## Computed density, formation energy, refractive index and mean nearest-neighbour distance for crystals that contain magnesium

The table below gives the density, formation energy, refractive index and mean nearest-neighbour distance for 14 crystals that contain magnesium, all of them calculated with PBEsol in the unnamed plane-wave code.

| crystal | structure | density (g/cm³) | formation energy (eV/atom) | long-wavelength refractive index | mean nearest-neighbour distance (Å) |
|---|---|---|---|---|---|
| MgTaNbO6 | P-42_1m | 6.39 | -2.84 | 2.4 | 1.99 |
| Mg2SiGeO6 | C2/m | 4.70 | -2.39 | 1.9 | 1.88 |
| Mg2GeSnO6 | C2/m | 5.55 | -2.05 | 2.0 | 1.98 |
| MgSnO3 | Cmcm | 5.84 | -2.03 | 2.1 | 2.07 |
| Mg3SeS2 | Cmcm | 3.25 | -1.39 | 2.4 | 2.60 |
| CaMg3Se4 | Cm | 3.18 | -1.33 | 2.2 | 2.59 |
| Mg2SiGeN4 | P2_1 | 3.80 | -0.97 | 2.2 | 1.85 |
| MgZn3S4 | P-43m | 3.62 | -0.97 | 2.4 | 2.34 |
| MgCdSeS | Cm | 4.06 | -0.96 | 2.3 | 2.51 |
| MgZn4S5 | Imm2 | 3.73 | -0.94 | 2.4 | 2.33 |
| Mg3CdTe4 | Pm | 4.30 | -0.71 | 2.5 | 2.79 |
| Mg2Cd2Te3Se | C2 | 4.78 | -0.67 | 2.6 | 2.68 |
| MgZn3Te2Se2 | C2 | 5.04 | -0.63 | 2.7 | 2.51 |
| CaMg3C8 | Immm | 2.11 | 0.41 | 2.0 | 1.58 |

At 2.7, the refractive index of MgZn3Te2Se2 is the highest in the table. The lowest refractive index, 1.9, belongs to Mg2SiGeO6. On the whole, the refractive index rises with the mean nearest-neighbour distance: where the mean nearest-neighbour distance is larger, the refractive index is mostly higher too. I find a departure from this tendency in CaMg3Se4 and MgTaNbO6. The mean nearest-neighbour distance is 2.59 Å for CaMg3Se4 and 1.99 Å for MgTaNbO6, so it is larger for CaMg3Se4, yet the refractive index of CaMg3Se4, 2.2, is lower than the 2.4 of MgTaNbO6. The mean refractive index is 2.6 among the 3 crystals that contain tellurium and 2.2 among those that do not.